Calculated volume per atom, maximum zone-centre phonon frequency without LO shift and minimum optical phonon frequency of 9 crystals that contain yttrium (PBE, VASP).

| crystal | structure | volume per atom (Å³) | max. phonon at Γ, no LO shift (cm⁻¹) | min. optical phonon at Γ (cm⁻¹) |
|---|---|---|---|---|
| YPtBi | half-Heusler | 25.57 | 154.0 | 108.00 |
| LuYAl2O6 | P-3m1 | 11.70 | 820.0 | 94.37 |
| Y2ScNbO7 | Cm | 16.07 | 851.9 | 89.95 |
| Y3GaN4 | P3m1 | 16.62 | 593.2 | 85.34 |
| YGaP2 | P-4m2 | 25.96 | 324.6 | 68.15 |
| YNb | WC type | 23.57 | 143.4 | 61.37 |
| YBi2ClO4 | P4/mmm | 17.23 | 519.3 | 52.50 |
| Y4PTe3 | Pm-3m | 27.69 | 195.2 | 12.86 |
| YScGaN3 | I4mm | 12.46 | 580.7 | -178.82 |

On the whole, the volume per atom is smaller where the maximum zone-centre phonon frequency without LO shift is higher. YGaP2 is an exception: its maximum zone-centre phonon frequency without LO shift is higher than that of YNb (324.6 cm⁻¹ against 143.4 cm⁻¹), yet its volume per atom is larger (25.96 Å³ against 23.57 Å³). Of all entries, Y4PTe3 has the largest volume per atom and LuYAl2O6 the smallest volume per atom, at 27.69 Å³ and 11.70 Å³. The mean volume per atom is 15.00 Å³ among the 3 crystals that contain oxygen and 21.98 Å³ among the others. In the table, a negative value stands for an imaginary frequency. Such a frequency shows that the structure is unstable in the given form.